# Crystals of three elements: computed band gap and longitudinal speed of sound

The table lists 9 crystals of three elements. For each, it gives the band gap and longitudinal speed of sound. The values were calculated with PBEsol in GPAW 26.7.0.

| crystal | structure | band gap (eV) | longitudinal speed of sound (km/s) |
|---|---|---|---|
| K7NaS4 | P-43m | 2.296 | 4.263 |
| Li2AlPt | F-43m | 0.000 | 4.471 |
| HfMoAs4 | Cm | 0.000 | 5.279 |
| CuBTe2 | I-42d | 1.052 | 4.654 |
| SiCO4 | F-43m | 5.829 | 11.367 |
| NaZnP | half-Heusler | 0.626 | 4.819 |
| Mg3HgS4 | P-4m2 | 1.805 | 4.759 |
| Al3GaOs2 | C2 | 0.457 | 5.828 |
| Ca3SbCl3 | Pm-3m | 1.687 | 4.810 |

In these crystals, the band gap did not follow the longitudinal speed of sound in any clear way. The band gaps here came from PBEsol. Such gaps are usually smaller than measured ones.